# Calculated densities of states near the Fermi level of crystals of space group P4/mmm

Below you will find 16 crystals of space group P4/mmm, together with their densities of states near the Fermi level. These numbers were calculated using VASP and PBE. Only the mean atomic mass column was not calculated in this way: it is taken from the formula.

```
crystal    mean atomic mass (u)  DOS within 0.2 eV of the Fermi level (states/eV per atom)
K2AlAuI6                    106                                                      0.097
CsLiCuF4                     40                                                      0.132
NbSnPb2S6                    82                                                      0.197
Ca2CuSbO4                    41                                                      0.222
ZrHfSi2                      81                                                      0.243
Ba2TaNbO6                    64                                                      0.248
Al3FeCo4                     47                                                      0.384
YHfRu2                      117                                                      0.415
In2CuSn                     103                                                      0.446
TaNbSiC                      78                                                      0.515
K2LiFeH6                     15                                                      0.540
LaYNi2Se6                    82                                                      0.593
CsLiCoF4                     39                                                      0.673
AlCoCu2                      53                                                      0.899
CdFeCo2                      72                                                      0.904
AlNi6Ru                      60                                                      1.081
```

In this table, the density of states near the Fermi level and the mean atomic mass show no clear relation to each other. Splitting the table in two is useful here: the 4 crystals that contain cobalt average 0.715 states/eV per atom in density of states near the Fermi level, and the others average 0.394 states/eV per atom. Calculations of this kind do not tell us whether all of these crystals can actually be made, and some exist only on paper.